**Crystals that contain niobium: calculated volume per atom, density of states near the Fermi level and formation energy**

We calculated the volume per atom, density of states near the Fermi level and formation energy of 9 crystals that contain niobium with r2SCAN+SOC as implemented in the unnamed plane-wave code, and the table that follows reports the values obtained.

```
crystal           volume per atom (Å³)  DOS within 0.2 eV of the Fermi level (states/eV per atom)  formation energy (eV/atom)
TaNb6 (I4/mmm)                  18.029                                                       1.47                     −0.0022
Nb2W (I4/mmm)                   17.210                                                       0.94                     −0.0174
NbMoSi (Fmmm)                   15.299                                                       0.80                     −0.4569
NbRh (NiAs type)                17.778                                                       0.75                     −0.1194
TaNbSi (Fmmm)                   16.149                                                       0.52                     −0.6281
TiNbAl4 (Amm2)                  15.862                                                       0.39                     −0.4458
HfTaNbC3 (Imm2)                 11.546                                                       0.28                     −0.8777
NbVN2 (Pmm2)                     9.727                                                       0.11                     −1.2719
TaNbN2 (Pmm2)                   10.813                                                       0.03                     −1.3354
```

A general tendency emerges from the data, in that a higher formation energy is usually found in crystals with a larger volume per atom. Not all crystals follow the trend, as NbRh and Nb2W show. The volume per atom is larger for NbRh (17.778 Å³ versus 17.210 Å³), but the formation energy of NbRh, −0.1194 eV/atom, is lower than that of Nb2W, −0.0174 eV/atom. The formation energy of TaNb6, −0.0022 eV/atom, is the highest in the set, whereas that of TaNbN2, −1.3354 eV/atom, is the lowest.